Calculated mean nearest-neighbour distance and band gap of crystals of space group Fmm2 that contain selenium

Listed below are 13 crystals of space group Fmm2 that contain selenium together with their mean nearest-neighbour distance and band gap, as calculated with PBE using VASP 6.6.1.

| crystal | mean nearest-neighbour distance (Å) | band gap (eV) |
|---|---|---|
| Ga2Ag2TeSe3 | 2.55 | 0.000 |
| FeCu2SnSe4 | 2.45 | 0.000 |
| Fe4Te3Se | 2.47 | 0.000 |
| Zn2Hg2TeSe3 | 2.58 | 0.000 |
| MnCu2SnSe2S2 | 2.38 | 0.000 |
| In2Ag2TeSe3 | 2.68 | 0.000 |
| In2CdTe2Se2 | 2.72 | 0.304 |
| ZnCd3Te2Se2 | 2.63 | 0.451 |
| Zn2Pb2TeSe3 | 2.65 | 0.525 |
| Zn2Cd2Te3Se | 2.63 | 0.626 |
| Sc2Ag2TeSe3 | 2.64 | 1.349 |
| NbTl3Se2S2 | 2.65 | 1.860 |
| Li3PSe2S2 | 2.27 | 2.262 |

The values in the table reveal no clear connection between band gap and mean nearest-neighbour distance. Splitting the table by whether the crystals contain sulfur gives a mean band gap of 1.374 eV for those 3 and 0.326 eV for the rest.